## Crystals of space group R3m compared by band gap, elastic constant C11, shear modulus and formation energy

In this section we look at 15 crystals of space group R3m, whose band gap, elastic constant C11, shear modulus and formation energy were calculated with LDA in CP2K 2026.2 and are given in the table below.

```
crystal,band gap (eV),C11 (GPa),shear modulus (GPa),formation energy (eV/atom)
GaBN2,2.84,404.54,141.76,-0.81
Ga7AsP6,1.22,169.68,54.79,-0.41
Al4As3P,1.38,145.37,44.37,-0.53
Al3GaBiAs3,0.00,116.73,35.24,-0.28
ScAsTe2Se,0.33,104.26,33.87,-0.77
BiSb3Se6,0.00,102.43,29.95,-0.25
In2GeTe3S,0.00,94.35,22.23,-0.30
Al4TeSe2S,0.63,97.61,19.18,-0.66
AlSbTe2Se,0.00,81.45,17.99,-0.34
InSbTe2Se,0.00,83.88,17.45,-0.25
ZnSnSe2,0.23,78.69,17.25,-0.38
MgHgS2,0.57,92.95,16.89,-0.85
Hg5Se2S3,0.00,82.66,15.23,-0.24
ScInGeTe4,0.00,71.54,10.02,-0.54
RbKIBr,3.74,27.26,8.09,-1.94
```

We can see a general tendency here: where the elastic constant C11 is higher, the shear modulus is mostly higher as well. Looking closely, MgHgS2 and AlSbTe2Se do not fit the pattern. The elastic constant C11 is 92.95 GPa for MgHgS2 and 81.45 GPa for AlSbTe2Se, while the shear modulus is 16.89 GPa for MgHgS2 and 17.99 GPa for AlSbTe2Se, so the shear modulus of MgHgS2 is lower.

For the 3 crystals that contain gallium, the mean elastic constant C11 is 230.32 GPa, and for all the others it is 88.54 GPa. The elastic constant C11 ranges from 27.26 GPa for RbKIBr up to 404.54 GPa for GaBN2. We should keep in mind that LDA tends to give band gaps smaller than those found by measurement.